What follows is a table of 9 crystals of space group I4/mmm with their volume per atom and c-axis thermal expansion coefficient at 300 K, each value calculated with PBEsol in VASP.

| crystal | volume per atom (Å³) | c-axis thermal expansion coefficient at 300 K (×10⁻⁶/K) |
|---|---|---|
| YAg2 | 20.473 | 12.1 |
| Sc2AlN3 | 10.380 | 4.2 |
| HfPd2 | 16.414 | 11.4 |
| YC2 | 13.463 | 3.8 |
| Sc3GaN4 | 10.844 | 8.9 |
| Ca2Sb | 30.617 | 12.5 |
| LuAg2 | 19.531 | 14.6 |
| MoSi2 | 13.285 | 7.5 |
| Ca2As | 26.391 | 11.3 |

The largest c-axis thermal expansion coefficient at 300 K belongs to LuAg2 and the smallest c-axis thermal expansion coefficient at 300 K belongs to YC2, with values of 14.6 ×10⁻⁶/K and 3.8 ×10⁻⁶/K. The volume per atom and the c-axis thermal expansion coefficient at 300 K broadly go together here, so that a larger volume per atom usually comes with a larger c-axis thermal expansion coefficient at 300 K. Not every pair fits, though. YC2 has a volume per atom of 13.463 Å³ and Sc3GaN4 one of 10.844 Å³, so YC2 is the one with the larger volume per atom, and still its c-axis thermal expansion coefficient at 300 K of 3.8 ×10⁻⁶/K is smaller than the 8.9 ×10⁻⁶/K of Sc3GaN4. The same happens with Ca2As and LuAg2. At 26.391 Å³, Ca2As has a larger volume per atom than LuAg2 (19.531 Å³), but its c-axis thermal expansion coefficient at 300 K (11.3 ×10⁻⁶/K) is still smaller than that of LuAg2 (14.6 ×10⁻⁶/K).